This table covers 8 crystals of space group P6/mmm that contain iridium. Its columns give the density of states near the Fermi level and lattice parameter a. The numbers come from PBEsol calculations run in the unnamed plane-wave code.

| crystal | DOS within 0.2 eV of the Fermi level (states/eV per atom) | a (Å) |
|---|---|---|
| YIr5 | 1.3 | 5.22 |
| CeIr5 | 1.2 | 5.23 |
| ThIr5 | 1.1 | 5.27 |
| LaIr5 | 1.3 | 5.31 |
| GaIr3Ge2 | 0.5 | 5.45 |
| LaIr3B2 | 0.4 | 5.54 |
| LaIr3Ge2 | 0.3 | 5.63 |
| LaIr3Pb2 | 0.5 | 5.81 |

The density of states near the Fermi level and the lattice parameter a tend to move in opposite directions. Where the density of states near the Fermi level is higher, the lattice parameter a is usually smaller. A few crystals may not follow this. Here is one exception. The density of states near the Fermi level of LaIr5 is 1.3 states/eV per atom, and that of CeIr5 is 1.2 states/eV per atom. So LaIr5 has the higher density of states near the Fermi level. But the lattice parameter a of LaIr5 is larger: 5.31 Å, compared with 5.23 Å for CeIr5. The lattice parameter a is largest for LaIr3Pb2. Its value is 5.81 Å. The lattice parameter a is smallest for YIr5. Its value is 5.22 Å. Take the 4 crystals that contain lanthanum. Their lattice parameter a averages 5.57 Å. The other crystals average 5.29 Å.